Below are 10 point defects in crystals that contain tin with their distance to the site's neighbours, density of states near the Fermi level and change in volume per atom. All values are calculated, with rSCAN in VASP.

```
crystal    crystal structure                      defect  mean distance to neighbours (Å)  DOS within 0.4 eV of the Fermi level (states/eV per atom)  change in volume (%)
Si2Ge3Sn5                 Cm                    16.7% Al                            2.579                                                      0.150                  0.23
Si2Ge5Sn                P3m1  Sb-doped, cell of 32 atoms                            2.638                                                      0.175                  0.28
GeSnPb2                  R3m                    14.3% Sb                            3.002                                                      0.201                  1.90
Ir5Sn7                  I4mm                    14.3% Sb                            2.992                                                      0.233                  0.56
Cu5AgSn2                Pmm2                      25% Ga                            2.743                                                      0.247                 -2.92
Ge4Sn                  I-4m2                    12.5% Sb                            2.772                                                      0.293                  7.34
AuSn               NiAs type                      25% Pd                            2.775                                                      0.339                 -4.01
PtSn               NiAs type  Au-doped, cell of 32 atoms                            2.803                                                      0.347                  0.71
Cd6SnSb               P4/mmm                    16.7% Pb                            3.278                                                      0.421                  3.97
LaSn3             Cu3Au type  Sb-doped, cell of 32 atoms                            3.404                                                      0.549                  0.08
```

The density of states near the Fermi level of Sb-doped LaSn3, 0.549 states/eV per atom, is the highest in the table, and that of Si2Ge3Sn5 with 16.7% Al, 0.150 states/eV per atom, is the lowest. In most pairs of crystals, the one with the larger distance to the site's neighbours also has the higher density of states near the Fermi level. I note GeSnPb2 with 14.3% Sb and Ge4Sn with 12.5% Sb as one departure from the rule. The distance to the site's neighbours of GeSnPb2 with 14.3% Sb (3.002 Å) is larger than that of Ge4Sn with 12.5% Sb (2.772 Å), and still its density of states near the Fermi level, 0.201 states/eV per atom, is lower than 0.293 states/eV per atom. For the crystals that contain germanium, 4 in all, the density of states near the Fermi level averages 0.205 states/eV per atom, while the others average 0.356 states/eV per atom.